Crystals of space group P4/nmm: Grüneisen parameter and bulk modulus

The table below gives the Grüneisen parameter and bulk modulus of 12 crystals of space group P4/nmm, as calculated with PBEsol in VASP 6.6.1.

| crystal | Grüneisen parameter at 300 K | bulk modulus (GPa) |
|---|---|---|
| KZnSb | 1.303 | 25.8 |
| TaSiBi | 1.690 | 128.2 |
| HfGeSe | 1.633 | 123.1 |
| CaZnAsF | 1.466 | 65.1 |
| HfSiO | 2.344 | 190.8 |
| ZrAg | 1.690 | 121.4 |
| VRuN | 2.106 | 323.8 |
| KCdSb | 1.381 | 24.8 |
| TiAg | 1.742 | 122.5 |
| SrClF | 1.789 | 54.9 |
| TaMoN | 1.768 | 328.8 |
| CaZnSbF | 1.560 | 55.2 |

The Grüneisen parameter generally increases with the bulk modulus. Where the bulk modulus is higher, the Grüneisen parameter is for the most part larger too. An exception is found in HfGeSe and SrClF. The bulk modulus of HfGeSe is higher (123.1 GPa against 54.9 GPa), but its Grüneisen parameter, at 1.633, is smaller than that of SrClF, at 1.789. The bulk modulus ranges from 24.8 GPa for KCdSb to 328.8 GPa for TaMoN.